Bulk modulus and effective hole mass of crystals of space group Cm

Here are the bulk modulus and effective hole mass I got for 12 crystals of space group Cm. All values were calculated in Quantum ESPRESSO with PBEsol.

| crystal | bulk modulus (GPa) | hole mass (mₑ) |
|---|---|---|
| AlGa2P2N | 105.4 | 0.5 |
| GaInN2 | 157.7 | 0.2 |
| B4PN3 | 284.1 | 0.3 |
| B2PN | 228.5 | 0.5 |
| MgCd3Se2S2 | 55.2 | 0.3 |
| AlGa2AsP2 | 80.2 | 0.2 |
| Na4SiGeO6 | 60.6 | 3.7 |
| BaSrHN | 37.9 | 1.5 |
| AlGaInN3 | 173.0 | 0.4 |
| Ga2Se2S | 33.6 | 0.8 |
| ZnCd3Se4 | 54.0 | 0.2 |
| Y2SiGeO7 | 133.4 | 2.9 |

- The bulk modulus ranged from 33.6 GPa for Ga2Se2S up to 284.1 GPa for B4PN3.
- I could not see any clear link between the effective hole mass and the bulk modulus in these results.
- For the 6 crystals that contain nitrogen, the bulk modulus averaged 164.4 GPa, compared with 69.5 GPa for the remaining ones.